**Minimum direct gap and maximum zone-centre phonon frequency without LO shift in a set of crystals of space group P3m1**

The minimum direct gap and maximum zone-centre phonon frequency without LO shift tabulated here were calculated for 12 crystals of space group P3m1. The calculations used r2SCAN and were run in the unnamed plane-wave code. The mean atomic mass listed here requires no calculation beyond averaging the atomic masses in the formula.

```
crystal     minimum direct gap (eV)  mean atomic mass (u)  max. phonon at Γ, no LO shift (cm⁻¹)
ZnCdTeSe                      0.360                  96.1                                 182.5
AlIn2N3                       0.450                  49.8                                 787.5
AlGa3Sb4                      0.451                  90.4                                 324.2
Zn3CdO4                       0.589                  46.6                                 579.1
CuAgCl2                       0.618                  60.6                                 260.5
Pb6Te2Se3S                    0.721                 147.3                                 198.9
ScIn2BN4                      0.949                  42.7                                1248.6
Al5InSb6                      0.982                  81.7                                 328.6
AuBS2                         1.013                  68.0                                 922.4
LiCuBrCl                      1.698                  46.5                                 367.6
YAlInN3                       2.385                  45.5                                 649.4
Si4SnC5                       2.611                  29.1                                 936.7
```

In terms of maximum zone-centre phonon frequency without LO shift, ScIn2BN4 (1248.6 cm⁻¹) and ZnCdTeSe (182.5 cm⁻¹) mark the two ends of the range. There is a general tendency for the maximum zone-centre phonon frequency without LO shift to be lower where the mean atomic mass is higher, although the pattern is not strict. One departure from the trend involves AuBS2 and LiCuBrCl. The mean atomic mass is 68.0 u for AuBS2 and 46.5 u for LiCuBrCl, whereas the maximum zone-centre phonon frequency without LO shift is 922.4 cm⁻¹ and 367.6 cm⁻¹ respectively, so the maximum zone-centre phonon frequency without LO shift of AuBS2 is higher despite its higher mean atomic mass. A mean maximum zone-centre phonon frequency without LO shift of 895.2 cm⁻¹ is found for the 3 crystals that contain nitrogen, and one of 455.6 cm⁻¹ for those that do not.

Calculations of this kind do not show whether all of these crystals can be made, and some exist only on paper.